Table of band gaps for crystals of space group R3m that contain oxygen

The workflow computed band gaps for 7 crystals of space group R3m that contain oxygen. It used PBEsol as the method and VASP as the program. The results are collected in the following table. The structures used here come from a prior relaxation with PBE. The chemical formula alone gives the mean atomic mass. It is listed for reference, not as a calculated result.

| crystal | mean atomic mass (u) | band gap (eV) |
|---|---|---|
| RuBiO3 | 72 | 0.00 |
| MgAlInO4 | 33 | 2.37 |
| Al3Fe3Te4O4 | 59 | 0.00 |
| BaSnO2F2 | 54 | 1.33 |
| Sc2Zn2CdO6 | 39 | 1.21 |
| In2CO | 64 | 0.00 |
| KNbO3 | 36 | 2.42 |

The band gap and the mean atomic mass mostly move in opposite directions. Where the band gap is larger, the mean atomic mass is usually lower. Compare BaSnO2F2 with Sc2Zn2CdO6. The band gap is 1.33 eV for BaSnO2F2 and 1.21 eV for Sc2Zn2CdO6, so it is larger for BaSnO2F2. The mean atomic mass is 54 u for BaSnO2F2 and 39 u for Sc2Zn2CdO6, which is higher for BaSnO2F2.